The table lists the minimum optical phonon frequency, density, maximum zone-centre phonon frequency without LO shift and density of states near the Fermi level of 6 crystals that contain mercury. All values were calculated with r2SCAN in the unnamed code.

| crystal | structure | min. optical phonon at Γ (cm⁻¹) | density (g/cm³) | max. phonon at Γ, no LO shift (cm⁻¹) | DOS within 0.2 eV of the Fermi level (states/eV per atom) |
|---|---|---|---|---|---|
| NiCu2Hg | P4/mmm | 101 | 12.0 | 216.56 | 0.30 |
| Cd3HgO4 | Pm-3m | 78 | 9.3 | 376.88 | 0.10 |
| LaHg2 | P6/mmm | 45 | 11.2 | 115.69 | 0.75 |
| HgO | R3m | 19 | 10.4 | 286.60 | 0.07 |
| Hg2TeS | R3m | 16 | 7.6 | 235.16 | 0.06 |
| NaSc2HgTe4 | P4/mmm | 13 | 6.2 | 215.33 | 0.30 |

- Crystals with a higher minimum optical phonon frequency mostly have a higher density as well.
- Cd3HgO4 and LaHg2 break the pattern. The minimum optical phonon frequency is 78 cm⁻¹ for Cd3HgO4 and 45 cm⁻¹ for LaHg2. The density is 9.3 g/cm³ for Cd3HgO4 and 11.2 g/cm³ for LaHg2, so that of Cd3HgO4 is lower.
- Of all crystals here, NiCu2Hg has the highest density, with 12.0 g/cm³. At the other end is NaSc2HgTe4, with 6.2 g/cm³.